Using SIESTA with revPBE, we computed maximum atomic spin moment and work function for 9 films with (110) faces. The values follow. Relaxation of the structures was done earlier with PBEsol.

```json
[
  {"crystal": "CoCuPt2(110)", "crystal structure": "Pmmm", "film": "6.5 Å", "max. spin moment of an atom (μB)": 2.033, "work function (eV)": 4.9},
  {"crystal": "AlCo2Pt(110)", "crystal structure": "Pmmm", "film": "8.5 Å", "max. spin moment of an atom (μB)": 1.539, "work function (eV)": 4.6},
  {"crystal": "Fe2CoPd(110)", "crystal structure": "P4/mmm", "film": "7.6 Å", "max. spin moment of an atom (μB)": 3.054, "work function (eV)": 4.3},
  {"crystal": "FeCo4(110)", "crystal structure": "I4/mmm", "film": "3.5 Å", "max. spin moment of an atom (μB)": 2.994, "work function (eV)": 4.1},
  {"crystal": "MnNi(110)", "crystal structure": "CsCl type", "film": "4.1 Å", "max. spin moment of an atom (μB)": 3.853, "work function (eV)": 4.1},
  {"crystal": "Mn2ZnAl(110)", "crystal structure": "P4/mmm", "film": "7.7 Å", "max. spin moment of an atom (μB)": 3.185, "work function (eV)": 4.0},
  {"crystal": "Ni(110)", "crystal structure": "fcc", "film": "14.7 Å", "max. spin moment of an atom (μB)": 0.771, "work function (eV)": 3.9},
  {"crystal": "FeCoO2(110)", "crystal structure": "P4/mmm", "film": "6.3 Å", "max. spin moment of an atom (μB)": 3.740, "work function (eV)": 3.5},
  {"crystal": "Sc2TiN3(110)", "crystal structure": "–", "film": "10 Å, Ti at the surface", "max. spin moment of an atom (μB)": 0.526, "work function (eV)": 3.1}
]
```

The maximum atomic spin moment spans from 0.526 μB for Sc2TiN3(110) to 3.853 μB for MnNi(110). Sorting by the maximum atomic spin moment gives no clear trend in the work function. The 3 crystals that contain iron have a mean maximum atomic spin moment of 3.263 μB, the others one of 1.984 μB.